The table lists 15 point defects in crystals that contain gallium with their outward shift of the neighbours and maximum shift of a host atom. Every value comes from my GFN1-xTB calculations in tblite 0.8.0.

```
crystal        crystal structure                                                                               defect  mean outward shift of neighbours (Å)  max. shift of a host atom (Å)
GaAlAs2                       Cm  As vacancy (site 2 of 4), −0.8% biaxial strain in the (100) plane, cell of 31 atoms                                 -0.48                           0.84
Ga3As2P                     P3m1                                           As vacancy (site 1 of 2), cell of 23 atoms                                 -0.33                           0.79
AlGa2As3                    Imm2                                                  As-on-Al antisite, cell of 30 atoms                                  0.20                           0.55
Ga5SbAs4                      Cm                                    As-on-Ga antisite (site 5 of 5), cell of 30 atoms                                  0.08                           0.38
GaIn2AsP2                   P3m1                                                  In-on-As antisite, cell of 24 atoms                                  0.20                           0.34
AlGa2As2P                   P3m1                          Ga-on-As antisite (next to 3 Al and 1 Ga), cell of 24 atoms                                  0.03                           0.27
AlGa4As5                      Cm                                           Ga vacancy (site 1 of 4), cell of 29 atoms                                 -0.15                           0.16
AlGa5As6                      Pm                                           Ga vacancy (site 1 of 5), cell of 23 atoms                                 -0.10                           0.11
Ga3AlAs4                    Amm2                                                         Al vacancy, cell of 31 atoms                                 -0.07                           0.08
AlGaInP3                    P3m1                                                  Ga-on-Al antisite, cell of 24 atoms                                  0.05                           0.07
Al2Ga4As3P3                   Pm                           Al-on-Ga antisite (next to 2 As and 2 P), cell of 24 atoms                                 -0.06                           0.07
Al4Ga3AsP6                   R3m                           Al-on-Ga antisite (next to 1 As and 3 P), cell of 42 atoms                                 -0.06                           0.06
Al2Ga3InAs4P2                 P1                                     P-on-As antisite (site 4 of 8), cell of 24 atoms                                 -0.04                           0.06
Ga7SbAs5P                    R3m                                     P-on-As antisite (site 3 of 5), cell of 42 atoms                                 -0.04                           0.06
Ga4As3P                    P-43m                                                   As-on-P antisite, cell of 32 atoms                                  0.04                           0.04
```

The maximum shift of a host atom ranges from 0.04 Å for the As-on-P antisite in Ga4As3P up to 0.84 Å for the As vacancy in GaAlAs2. I can't find any clear relation between outward shift of the neighbours and maximum shift of a host atom in this table.